Results for crystals of space group Imm2 that contain carbon: net spin moment per atom, formation energy and density of states near the Fermi level

This page collects calculated net spin moment per atom, formation energy and density of states near the Fermi level for 8 crystals of space group Imm2 that contain carbon. The calculations used PBEsol as implemented in VASP 6.6.1. The column for mean atomic mass is taken from the formula of each crystal rather than calculated.

```
crystal    net moment per atom (μB)  formation energy (eV/atom)  DOS within 0.2 eV of the Fermi level (states/eV per atom)  mean atomic mass (u)
VSi4C5                         0.10                     -0.0627                                                        0.3                    22
TiSi2SnC2                      0.18                      0.2102                                                        0.5                    41
V4GeSnC4                       0.21                      0.4555                                                        0.7                    44
Ta2CrCN2                       0.22                     -0.7866                                                        0.4                    76
Nb2CrCN2                       0.29                     -0.8012                                                        0.5                    46
TaNbCrC3                       0.33                     -0.3493                                                        0.4                    60
CrMo2CN2                       0.38                     -0.2685                                                        0.6                    47
CrW2CN2                        0.41                     -0.1430                                                        0.5                    77
```

Of all entries, CrW2CN2 reaches the largest net spin moment per atom with 0.41 μB, while VSi4C5 stays at 0.10 μB, the smallest value listed. The mean atomic mass and the net spin moment per atom tend to rise together: where the mean atomic mass is higher, the net spin moment per atom is usually larger.

The tendency does not hold for Ta2CrCN2 and CrMo2CN2. With a mean atomic mass of 76 u against 47 u, Ta2CrCN2 still has a net spin moment per atom of 0.22 μB, which is smaller than the 0.38 μB of CrMo2CN2. Among the 5 crystals that contain chromium, the net spin moment per atom averages 0.33 μB. The other crystals average 0.16 μB.